# Notes on gap between filled and empty levels and outward shift of the neighbours of point defects in crystals that contain selenium

For 11 point defects in crystals that contain selenium I calculated the gap between filled and empty levels and outward shift of the neighbours with PBEsol, using VASP 6.6.1. The results are in the table.

| crystal | crystal structure | defect | gap between filled and empty levels (eV) | mean outward shift of neighbours (Å) |
|---|---|---|---|---|
| AlTlSeS | R3m | Se vacancy, cell of 27 atoms | 0.00 | 0.262 |
| ZnCd3SeS3 | R3m | Cd-on-Zn antisite, cell of 32 atoms | 0.98 | 0.168 |
| Zn2TeSe | R3m | Te-on-Se antisite, cell of 28 atoms | 0.66 | 0.133 |
| CdPbSe2 | R-3m | Cd vacancy, cell of 27 atoms | 0.00 | 0.126 |
| Pb3SeS2 | P-3m1 | Pb-on-Se antisite, cell of 36 atoms | 0.00 | 0.074 |
| Zn2Cd2TeSe2S | P3m1 | Cd-on-Te antisite, cell of 32 atoms | 0.03 | 0.056 |
| SnPb3Se4 | Pm-3m | Sn-on-Se antisite (next to 4 Pb and 2 Sn), cell of 32 atoms | 0.00 | 0.043 |
| Sn2TeSe | R-3m | Sn vacancy, cell of 27 atoms | 0.00 | 0.042 |
| NbSeS | – | S-on-Se antisite, sheet, cell of 36 atoms | 0.00 | -0.028 |
| Pb2TeSe | P4mm | Se vacancy, cell of 31 atoms | 0.00 | -0.058 |
| Sc2Te2Se | – | Se-on-Te antisite (6-fold site), sheet, cell of 35 atoms | 0.58 | -0.112 |

The outward shift of the neighbours ranges from -0.112 Å for the Se-on-Te antisite in Sc2Te2Se to 0.262 Å for the Se vacancy in AlTlSeS. Set side by side, the gaps between filled and empty levels and outward shifts of the neighbours of these crystals show no clear pattern. The 5 crystals that contain tellurium have a mean outward shift of the neighbours of 0.012 Å, the others one of 0.107 Å.